**Results for crystals of space group P4mm: formation energy, density of states near the Fermi level and volume per atom**

We calculated the formation energy, density of states near the Fermi level and volume per atom of 8 crystals of space group P4mm with rev-vdW-DF2 as implemented in Quantum ESPRESSO, and the values are collected in the table.

```
crystal  formation energy (eV/atom)  DOS within 0.2 eV of the Fermi level (states/eV per atom)  volume per atom (Å³)
W4PCl                         0.048                                                       0.69                  17.2
W4PBr                         0.098                                                       0.66                  17.6
ZnGeS2                       -0.235                                                       0.16                  20.9
CuSnS2                       -0.277                                                       0.35                  20.2
ZnSnS2                       -0.400                                                       0.18                  22.6
Sb4PI                         0.123                                                       0.49                  30.1
ScInPI                       -0.689                                                       0.10                  30.1
W4PI                          0.204                                                       0.68                  18.2
```

Crystals with a larger volume per atom generally had a lower density of states near the Fermi level, although the trend was not strict. Compared with ZnGeS2, Sb4PI had a larger volume per atom (30.1 Å³ against 20.9 Å³) but a higher density of states near the Fermi level (0.49 states/eV per atom against 0.16 states/eV per atom), contrary to the trend. In the series W4PCl 17.2 Å³, W4PBr 17.6 Å³, W4PI 18.2 Å³, where only one element changed down a group, the volume per atom increased at each step.